### Crystals with the rock-salt structure: band gap and volume per atom

For 6 crystals with the rock-salt structure, the band gap and volume per atom were calculated with PBEsol+D3(BJ) in the unnamed plane-wave code and are given below.

| crystal | band gap (eV) | volume per atom (Å³) |
|---|---|---|
| PbSe | 0.03 | 27.30 |
| SnSe | 0.28 | 25.31 |
| ZrS | 0.00 | 16.68 |
| NbC | 0.00 | 10.77 |
| TaC | 0.00 | 10.71 |
| AlN | 4.75 | 8.10 |

Volume per atom and band gap show no consistent trend with respect to each other here.